# Crystals of two elements: density, volume per atom and Poisson's ratio

The density, volume per atom and Poisson's ratio shown for these 9 crystals of two elements come from r2SCAN+rVV10 calculations run in the unnamed plane-wave code. Unlike the other columns, the mean atomic mass follows directly from the formula.

| crystal | density (g/cm³) | mean atomic mass (u) | volume per atom (Å³) | Poisson's ratio |
|---|---|---|---|---|
| AlIr (CsCl type) | 13.67 | 109.6 | 13.3 | 0.31 |
| GaP (P6_3/mmc) | 3.39 | 50.3 | 24.7 | 0.30 |
| NbCo2 (cubic Laves) | 9.49 | 70.3 | 12.3 | 0.28 |
| MoTe2 (CdI2 type) | 7.54 | 117.0 | 25.8 | 0.25 |
| TiN (rock salt) | 5.45 | 30.9 | 9.4 | 0.24 |
| ZrS2 (CdI2 type) | 3.76 | 51.8 | 22.8 | 0.22 |
| TaSe2 (CdI2 type) | 8.47 | 113.0 | 22.1 | 0.22 |
| MoO3 (P2_1/m) | 4.84 | 36.0 | 12.3 | 0.18 |
| CrB2 (P6_3/mmc) | 5.29 | 24.5 | 7.7 | 0.17 |

At 25.8 Å³, the volume per atom of MoTe2 is the largest in the table. That of CrB2, at 7.7 Å³, is the smallest. Crystals with a larger volume per atom tend to have a higher mean atomic mass, though not in every case. GaP runs against this: its volume per atom is larger than that of AlIr (24.7 Å³ against 13.3 Å³), yet its mean atomic mass is lower (50.3 u against 109.6 u).